How crystals of three elements compare: formation energy and maximum zone-centre phonon frequency without LO shift

Here are 12 crystals of three elements with their formation energy and maximum zone-centre phonon frequency without LO shift. None of these numbers were measured. They come from PET-OMat-S calculations run in UPET. The mean atomic mass is bookkeeping. It follows from the formula of each crystal.

```
crystal      structure  formation energy (eV/atom)  max. phonon at Γ, no LO shift (cm⁻¹)  mean atomic mass (u)
TlCuSe2          I-42d                       −0.23                                184.94                   106
Sn2SeS          P4/mmm                       −0.42                                 97.74                    87
Hf3Nb2N5          R-3m                       −1.46                                530.14                    79
Ta5VC6            C2/m                       −0.60                                695.48                    86
Rb3TaSe4         I-42m                       −1.07                                265.14                    94
Ga6Sb5P           Pmm2                       −0.16                                319.39                    88
Ti3Si3N8            R3                       −1.10                                854.78                    24
TaCr4C5           R-3m                        0.02                                630.42                    45
Ge3PbSe8          Cmmm                        0.09                                192.01                    88
HfAlCu    half-Heusler                       −0.26                                282.50                    90
Ta2VC3            Immm                       −0.56                                688.05                    75
NbMo7N8           P3m1                       −0.55                                603.60                    55
```

Ti3Si3N8 has the highest maximum zone-centre phonon frequency without LO shift in the table, at 854.78 cm⁻¹. Sn2SeS has the lowest, at 97.74 cm⁻¹. As a rule, the maximum zone-centre phonon frequency without LO shift goes down as the mean atomic mass goes up. It is a tendency, not a law. Not every crystal fits. Ta5VC6 has a higher mean atomic mass than NbMo7N8, 86 u against 55 u. Yet its maximum zone-centre phonon frequency without LO shift is higher, 695.48 cm⁻¹ against 603.60 cm⁻¹. Split the table in two. The 4 crystals that contain selenium average 184.96 cm⁻¹ in maximum zone-centre phonon frequency without LO shift, the rest 575.54 cm⁻¹. Sn2SeS and Ta5VC6 nearly match in mean atomic mass (87 u and 86 u). Their maximum zone-centre phonon frequency without LO shift values, 97.74 cm⁻¹ and 695.48 cm⁻¹, are far apart.